Crystals of space group C2/m: formation energies

I ran r2SCAN calculations in VASP 6.6.1 for 6 crystals of space group C2/m. The table gives their formation energies. The mean atomic mass is not a result of the calculations. It follows from the formula.

| crystal | mean atomic mass (u) | formation energy (eV/atom) |
|---|---|---|
| Co3Ni2Si10 | 38.34 | -0.432 |
| Li2VO2F | 19.30 | -2.715 |
| LaSc6GaN8 | 36.90 | -1.746 |
| Ca2Mn3O8 | 28.69 | -2.545 |
| Si4Sn | 46.21 | 0.091 |
| Mg2TiGeO6 | 26.51 | -2.713 |

The formation energy of Si4Sn is the highest here, 0.091 eV/atom. The formation energy of Li2VO2F is the lowest, -2.715 eV/atom. Ranking by mean atomic mass gives the same sequence as ranking by formation energy, all the way through. For the 3 crystals that contain oxygen, I get a mean formation energy of -2.658 eV/atom. The remaining ones give -0.696 eV/atom.